### Calculated gap between filled and empty levels, change in volume per atom and distance to the site's neighbours for sulfur-doped crystals

For 10 sulfur-doped crystals, the gap between filled and empty levels, change in volume per atom and distance to the site's neighbours were calculated with r2SCAN using the unnamed code, and the results are given below.

| crystal | crystal structure | defect | gap between filled and empty levels (eV) | change in volume (%) | mean distance to neighbours (Å) |
|---|---|---|---|---|---|
| Ca2PtO4 | Pbam | S-doped, cell of 28 atoms | 1.20 | 4.3 | 2.27 |
| Sr3SiO | Pnma | S-doped, cell of 40 atoms | 0.83 | 4.1 | 2.81 |
| CdAs2 | I4_122 | S-doped, cell of 24 atoms | 0.00 | 0.6 | 2.60 |
| TaNbP2 | Imm2 | S-doped, cell of 36 atoms | 0.00 | -0.2 | 2.54 |
| Al3GaIn2N6 | P3m1 | S-doped, cell of 36 atoms | 0.00 | 3.9 | 2.31 |
| Ga3AsP2 | Cm | S-doped, cell of 36 atoms | 0.00 | -0.2 | 2.45 |
| Si | Cmcm | S-doped, cell of 60 atoms | 0.00 | 0.1 | 2.45 |
| CaF2 | fluorite | S-doped, cell of 48 atoms | 0.00 | 3.4 | 2.64 |
| SiGe | wurtzite | S-doped, cell of 36 atoms | 0.00 | -0.2 | 2.44 |
| SiC | R3m | S-doped, cell of 70 atoms | 0.00 | 1.5 | 2.21 |

A larger change in volume per atom generally went together with a larger gap between filled and empty levels.